**Crystals of three elements: density, band gap and mean nearest-neighbour distance**

The table lists the density, band gap and mean nearest-neighbour distance of 15 crystals of three elements, calculated with PBE+D4 in CP2K 2026.2. The mean atomic masses listed are formula-based values, not calculation results.

| crystal | structure | density (g/cm³) | band gap (eV) | mean atomic mass (u) | mean nearest-neighbour distance (Å) |
|---|---|---|---|---|---|
| GaIn3Bi4 | Pmm2 | 8.973 | 0.0 | 156.3 | 3.096 |
| Bi3SbTe6 | Cm | 7.508 | 0.2 | 151.4 | 3.083 |
| Tl2CdTe4 | I-4 | 6.818 | 0.0 | 147.4 | 2.871 |
| HgCdTe2 | P-4m2 | 6.663 | 0.0 | 142.1 | 2.841 |
| InAuTe2 | P-6m2 | 6.880 | 0.0 | 141.7 | 2.808 |
| In2TeSe | Cm | 5.561 | 0.2 | 109.1 | 2.737 |
| GaTlS2 | P-6m2 | 5.775 | 0.2 | 84.6 | 2.488 |
| Al3Ga2Sb5 | I-4m2 | 4.749 | 0.7 | 82.9 | 2.659 |
| Ga3InAs4 | Pmm2 | 5.325 | 0.0 | 78.0 | 2.484 |
| Zn2TeS | P-4m2 | 5.059 | 0.9 | 72.6 | 2.443 |
| Ga2AsP | P3m1 | 4.729 | 0.9 | 61.3 | 2.392 |
| Sr2ZnN2 | I4/mmm | 4.654 | 0.8 | 53.7 | 2.124 |
| LiICl2 | R-3m | 2.701 | 1.5 | 51.2 | 2.327 |
| Ga3PN2 | Amm2 | 5.195 | 0.0 | 44.7 | 2.024 |
| AlGaCl6 | C2 | 2.830 | 3.6 | 38.7 | 2.341 |

Crystals with a larger mean nearest-neighbour distance tend to have a higher mean atomic mass. Compared with Sr2ZnN2, AlGaCl6 has a larger mean nearest-neighbour distance (2.341 Å against 2.124 Å), while its mean atomic mass is lower (38.7 u against 53.7 u). GaIn3Bi4 has the largest mean nearest-neighbour distance in the table (3.096 Å), and Ga3PN2 has the smallest mean nearest-neighbour distance (2.024 Å).